Formation energy, mean nearest-neighbour distance, shear modulus and bulk modulus across crystals of space group P3m1

The table covers 20 crystals of space group P3m1. Each row gives the formation energy, mean nearest-neighbour distance, shear modulus and bulk modulus as calculated with MACE-MPA-0 in MACE.

```json
[
  {"crystal": "Sr3ZrTiRuO9", "formation energy (eV/atom)": -2.86, "mean nearest-neighbour distance (Å)": 2.14, "shear modulus (GPa)": 74.32, "bulk modulus (GPa)": 151.5},
  {"crystal": "MgCdO2", "formation energy (eV/atom)": -1.91, "mean nearest-neighbour distance (Å)": 2.05, "shear modulus (GPa)": 30.25, "bulk modulus (GPa)": 92.3},
  {"crystal": "MgZn3O4", "formation energy (eV/atom)": -1.87, "mean nearest-neighbour distance (Å)": 2.00, "shear modulus (GPa)": 41.79, "bulk modulus (GPa)": 128.4},
  {"crystal": "MgZn4CuO6", "formation energy (eV/atom)": -1.59, "mean nearest-neighbour distance (Å)": 1.99, "shear modulus (GPa)": 34.31, "bulk modulus (GPa)": 127.5},
  {"crystal": "TiTa2NbN4", "formation energy (eV/atom)": -1.27, "mean nearest-neighbour distance (Å)": 2.18, "shear modulus (GPa)": 174.12, "bulk modulus (GPa)": 309.2},
  {"crystal": "CaZnCdS3", "formation energy (eV/atom)": -1.05, "mean nearest-neighbour distance (Å)": 2.50, "shear modulus (GPa)": 6.76, "bulk modulus (GPa)": 45.0},
  {"crystal": "TaNbWP3", "formation energy (eV/atom)": -0.76, "mean nearest-neighbour distance (Å)": 2.47, "shear modulus (GPa)": 120.80, "bulk modulus (GPa)": 226.2},
  {"crystal": "HfTi3Al2C2", "formation energy (eV/atom)": -0.71, "mean nearest-neighbour distance (Å)": 2.32, "shear modulus (GPa)": 84.31, "bulk modulus (GPa)": 134.5},
  {"crystal": "Al6AsP5", "formation energy (eV/atom)": -0.61, "mean nearest-neighbour distance (Å)": 2.38, "shear modulus (GPa)": 42.71, "bulk modulus (GPa)": 94.4},
  {"crystal": "BaCd2SbP", "formation energy (eV/atom)": -0.54, "mean nearest-neighbour distance (Å)": 2.89, "shear modulus (GPa)": 20.85, "bulk modulus (GPa)": 43.8},
  {"crystal": "HfCr5CN5", "formation energy (eV/atom)": -0.49, "mean nearest-neighbour distance (Å)": 2.06, "shear modulus (GPa)": 120.64, "bulk modulus (GPa)": 251.7},
  {"crystal": "W3MoB8", "formation energy (eV/atom)": -0.38, "mean nearest-neighbour distance (Å)": 1.94, "shear modulus (GPa)": 193.65, "bulk modulus (GPa)": 332.8},
  {"crystal": "TaW2CN2", "formation energy (eV/atom)": -0.34, "mean nearest-neighbour distance (Å)": 2.18, "shear modulus (GPa)": 115.06, "bulk modulus (GPa)": 315.5},
  {"crystal": "AlGa5SbAs5", "formation energy (eV/atom)": -0.32, "mean nearest-neighbour distance (Å)": 2.50, "shear modulus (GPa)": 29.76, "bulk modulus (GPa)": 62.1},
  {"crystal": "Al7Co2Ni2Cu4", "formation energy (eV/atom)": -0.15, "mean nearest-neighbour distance (Å)": 2.43, "shear modulus (GPa)": 48.93, "bulk modulus (GPa)": 121.2},
  {"crystal": "Hg4SeS3", "formation energy (eV/atom)": -0.15, "mean nearest-neighbour distance (Å)": 2.61, "shear modulus (GPa)": 13.97, "bulk modulus (GPa)": 45.4},
  {"crystal": "TaSi4C5", "formation energy (eV/atom)": -0.14, "mean nearest-neighbour distance (Å)": 1.93, "shear modulus (GPa)": 113.22, "bulk modulus (GPa)": 204.7},
  {"crystal": "Co3Ni3WMo", "formation energy (eV/atom)": -0.07, "mean nearest-neighbour distance (Å)": 2.49, "shear modulus (GPa)": 108.69, "bulk modulus (GPa)": 235.5},
  {"crystal": "Ta4GeSnC4", "formation energy (eV/atom)": 0.10, "mean nearest-neighbour distance (Å)": 2.14, "shear modulus (GPa)": 24.61, "bulk modulus (GPa)": 127.3},
  {"crystal": "NbInC2", "formation energy (eV/atom)": 0.55, "mean nearest-neighbour distance (Å)": 2.10, "shear modulus (GPa)": 38.48, "bulk modulus (GPa)": 124.0}
]
```

There is a tendency for the shear modulus to be higher where the bulk modulus is higher. An exception to this is MgZn4CuO6 compared with Al6AsP5. Its bulk modulus is higher (127.5 GPa against 94.4 GPa), and still its shear modulus (34.31 GPa) is lower than that of Al6AsP5 (42.71 GPa). The trend also fails for MgZn3O4 and Al7Co2Ni2Cu4. For MgZn3O4 the bulk modulus is 128.4 GPa, against 121.2 GPa for Al7Co2Ni2Cu4, so its bulk modulus is higher. Its shear modulus, however, is lower: 41.79 GPa compared with 48.93 GPa. The mean shear modulus is 134.55 GPa among the 4 crystals that contain tungsten and 56.19 GPa among the others.

Whether every one of these crystals can actually be made is not something these calculations tell you. Some are known only on paper.